Density, shear modulus and volume per atom across a set of crystals that contain tin

The values in this table were calculated, not taken from elsewhere: density, shear modulus and volume per atom for 6 crystals that contain tin, from SevenNet-l3i5 runs in SevenNet.

<table>
<tr><th>crystal</th><th>structure</th><th>density (g/cm³)</th><th>shear modulus (GPa)</th><th>volume per atom (Å³)</th></tr>
<tr><td>ThNiSn</td><td>half-Heusler</td><td>9.587</td><td>34.51</td><td>23.6</td></tr>
<tr><td>NiCu5Sn2</td><td>Pmm2</td><td>9.017</td><td>26.41</td><td>14.1</td></tr>
<tr><td>SrSn2PbO6</td><td>Pmn2_1</td><td>7.499</td><td>67.43</td><td>13.9</td></tr>
<tr><td>ZnCdSnO4</td><td>Imma</td><td>6.436</td><td>35.23</td><td>13.3</td></tr>
<tr><td>ZnSnAs2</td><td>R3m</td><td>5.264</td><td>17.06</td><td>26.3</td></tr>
<tr><td>Si7Sn5</td><td>P3m1</td><td>4.145</td><td>26.33</td><td>26.4</td></tr>
</table>

The shear modulus ranged from 17.06 GPa for ZnSnAs2 up to 67.43 GPa for SrSn2PbO6. There was a general tendency for a larger volume per atom to go with a lower shear modulus. ThNiSn and NiCu5Sn2 did not fit this. The volume per atom of ThNiSn was larger (23.6 Å³ against 14.1 Å³), but its shear modulus was higher, 34.51 GPa against 26.41 GPa. Similar volume per atom did not mean similar shear modulus here: NiCu5Sn2 and SrSn2PbO6 had 14.1 Å³ and 13.9 Å³, but 26.41 GPa and 67.43 GPa.